# Young's modulus and mean nearest-neighbour distance of crystals of space group Pmm2

Listed: Young's modulus and mean nearest-neighbour distance of 16 crystals of space group Pmm2, computed with SevenNet-0 in SevenNet 0.13.0. The mean atomic mass is not a calculated result. It follows from the formula.

```
crystal,Young's modulus (GPa),mean nearest-neighbour distance (Å),mean atomic mass (u)
ErZrHf2,26.25,3.1837,153.87
WMoN2,248.09,2.1828,76.95
Ba2SrZr3O9,202.44,2.2624,52.00
Zn11Cd,17.02,2.7333,69.30
Fe2CoPt3Rh2,182.39,2.6470,120.21
TiWO5,161.14,1.8506,44.53
Al6Ni3Rh2Ru,109.78,2.5365,53.74
BaCaHf2O6,192.41,2.1721,63.04
GaB3As4,114.22,2.1387,50.23
Mg3Cd3SeS5,74.78,2.6513,54.12
Fe3Co4Ni4Pt,136.75,2.4809,69.43
CoNi2Pt,190.55,2.5254,92.85
Al3BSb2As2,68.76,2.4038,60.64
MgZrHf2,44.20,3.1034,118.13
MnFeCo2Ni4,151.13,2.4870,57.93
AlCu6Sn,68.57,2.5967,65.87
```

The Young's modulus ranges from 17.02 GPa for Zn11Cd to 248.09 GPa for WMoN2. A tendency is seen: as the Young's modulus rises, the mean nearest-neighbour distance mostly falls. The trend is not followed by Fe2CoPt3Rh2 and Al3BSb2As2. The Young's modulus of Fe2CoPt3Rh2 is higher (182.39 GPa, against 68.76 GPa for Al3BSb2As2), while the mean nearest-neighbour distance of Fe2CoPt3Rh2, at 2.6470 Å, is larger than the 2.4038 Å of Al3BSb2As2. A mean Young's modulus of 185.33 GPa is found for the 3 crystals that contain oxygen, against 110.19 GPa for the rest.